For 7 crystals of space group P6_3/mmc that contain lead, formation energy, mean nearest-neighbour distance and density were calculated with PET-OMat-S using UPET 0.3.1 and are tabulated below.

<table>
<tr><th>crystal</th><th>formation energy (eV/atom)</th><th>mean nearest-neighbour distance (Å)</th><th>density (g/cm³)</th></tr>
<tr><td>Nb2PbC</td><td>-0.305</td><td>2.4321</td><td>10.1</td></tr>
<tr><td>Hf2PbC</td><td>-0.663</td><td>2.5054</td><td>13.1</td></tr>
<tr><td>GdCuPb</td><td>-0.361</td><td>2.8705</td><td>10.2</td></tr>
<tr><td>LaZn3SiPb</td><td>-0.023</td><td>2.9122</td><td>7.2</td></tr>
<tr><td>GdAgPb</td><td>-0.395</td><td>3.0230</td><td>10.2</td></tr>
<tr><td>GdInPb</td><td>-0.319</td><td>3.2063</td><td>9.3</td></tr>
<tr><td>Mg3Pb</td><td>-0.039</td><td>3.2126</td><td>4.8</td></tr>
</table>

A higher density tends to go with a lower formation energy, with some exceptions. The trend does not hold for Nb2PbC and GdInPb. Nb2PbC has the higher density, 10.1 g/cm³ against 9.3 g/cm³, but its formation energy is higher, -0.305 eV/atom against -0.319 eV/atom.